# Computed ionisation energy and minimum direct gap of selected films with (110) faces

Below are the ionisation energy and minimum direct gap of 18 films with (110) faces. None of these values is measured: each was calculated with PBEsol, using VASP.

| crystal | crystal structure | film | ionisation energy (eV) | minimum direct gap (eV) |
|---|---|---|---|---|
| MgZnSe2(110) | I-42d | 6.2 Å | 5.9 | 2.322 |
| SrF2(110) | fluorite | 8.2 Å | 6.6 | 5.668 |
| ZnSe(110) | zinc blende | 13.9 Å | 5.6 | 1.650 |
| K2NaF3(110) | – | 11 Å, Na at the surface | 6.3 | 4.720 |
| AlSb(110) | zinc blende | 4.4 Å | 5.2 | 1.510 |
| GaAlAs2(110) | Pmn2_1 | 7.2 Å | 4.4 | 0.865 |
| PbTe(110) | rock salt | 4.6 Å | 4.7 | 1.199 |
| VGaS4(110) | Cmcm | 11.3 Å | 4.5 | 0.731 |
| AlAs(110) | zinc blende | 16.1 Å | 5.4 | 1.457 |
| Sn(110) | Ia-3 | 5.6 Å, H-capped | 4.8 | 1.017 |
| GaCuS2(110) | I-42d | 3.8 Å | 5.8 | 2.242 |
| ZnF2(110) | rutile | 10.0 Å | 8.0 | 2.970 |
| CdGeAs2(110) | I-42d | 8.4 Å | 5.0 | 0.794 |
| GeS2(110) | I-42d | 5.9 Å | 6.6 | 2.012 |
| ZnS(110) | – | 10 Å, S at the surface | 6.0 | 2.400 |
| ZrSiO4(110) | – | 9 Å, O at the surface | 7.9 | 4.418 |
| BP(110) | zinc blende | 14.4 Å | 5.5 | 1.295 |
| RbI(110) | CsCl type | 18.5 Å | 5.0 | 3.201 |

If the crystals are compared in pairs, the one with the higher ionisation energy usually also has the larger minimum direct gap. Compare GeS2(110) with RbI(110): GeS2(110) has the higher ionisation energy (6.6 eV against 5.0 eV) but the smaller minimum direct gap (2.012 eV against 3.201 eV). Another pair that breaks the pattern is ZnF2(110) and K2NaF3(110). Although ZnF2(110) has the higher ionisation energy, at 8.0 eV compared with 6.3 eV, its minimum direct gap of 2.970 eV is smaller than that of K2NaF3(110), which is 4.720 eV.